**Maximum shift of a host atom and outward shift of the neighbours of point defects in crystals that contain palladium**

The 10 point defects in crystals that contain palladium in this table are compared by maximum shift of a host atom and outward shift of the neighbours. The calculations used MEAM and were run in LAMMPS 22 Jul 2025.

| crystal | crystal structure | defect | max. shift of a host atom (Å) | mean outward shift of neighbours (Å) |
|---|---|---|---|---|
| Cu7Pd | Pmmm | Cu-on-Pd antisite, cell of 32 atoms | 0.061 | 0.0 |
| NiPd | R-3m | Pd vacancy, cell of 31 atoms | 0.053 | 0.0 |
| Ni2Pd | CdI2 type | Pd vacancy, cell of 26 atoms | 0.047 | 0.0 |
| CoPd3 | Cu3Au type | Pd-on-Co antisite, cell of 32 atoms | 0.037 | 0.0 |
| CuPd7 | Fm-3m | Pd vacancy (next to 12 Pd), cell of 31 atoms | 0.031 | 0.0 |
| Co2Pd | Immm | Co-on-Pd antisite, cell of 27 atoms | 0.029 | 0.0 |
| FePd | R-3m | Fe-on-Pd antisite, cell of 32 atoms | 0.027 | 0.0 |
| Pd | fcc | Pd vacancy, cell of 26 atoms | 0.021 | 0.0 |
| Fe3Pd | Cu3Au type | Pd vacancy, cell of 31 atoms | 0.015 | 0.0 |
| Pd4Mo | R-3m | Pd-on-Mo antisite, cell of 35 atoms | 0.010 | 0.0 |

Of the crystals listed, the Cu-on-Pd antisite in Cu7Pd has the largest maximum shift of a host atom, 0.061 Å, and the Pd-on-Mo antisite in Pd4Mo has the smallest, 0.010 Å. The table shows no clear relation between outward shift of the neighbours and maximum shift of a host atom.